**Density and effective hole mass in a set of crystals of three elements**

Here we have calculated the density and effective hole mass for 9 crystals of three elements, using r2SCAN+D3(BJ) as the method and GPAW 26.7.0 as the program, and collected the results in a table. We should keep in mind that the mean atomic mass is fixed by the formula and is therefore not a calculated result.

```
crystal          structure  density (g/cm³)  mean atomic mass (u)  hole mass (mₑ)
Bi4I3Br                 Cm             6.76                 162.1            0.60
BiSeI                 Pnma             6.93                 138.3            0.76
BiTeCl              P6_3mc             6.27                 124.0            0.80
CsPbBr3   cubic perovskite             4.70                 116.0            0.16
WSeS                 P-3m1             8.51                  98.3            0.74
MoSeS                   Cm             5.99                  69.0            0.82
Ga4SeS3                 Cm             4.20                  56.8            0.42
Be2Br3Cl                Cm             3.20                  48.9            3.20
Mg3BeC2              Pn-3m             2.53                  17.7            0.38
```

Of all the crystals listed, WSeS has the highest density (8.51 g/cm³) and Mg3BeC2 the lowest (2.53 g/cm³). The density and the mean atomic mass generally go up together here: where the density is higher, the mean atomic mass is usually higher too.

The comparison of WSeS with Bi4I3Br goes against the trend. Although WSeS has the higher density of the two, 8.51 g/cm³ rather than 6.76 g/cm³, its mean atomic mass is lower: 98.3 u against 162.1 u. It may seem surprising that Bi4I3Br is less dense than WSeS when its atoms are heavier. The reason is that its volume per atom, 39.8 Å³, is larger than that of WSeS, 19.2 Å³. Because density is the mean atomic mass divided by this volume, the larger volume lowers the density. Among the crystals listed, 3 contain bismuth. Their density averages 6.65 g/cm³, compared with 4.86 g/cm³ for the others.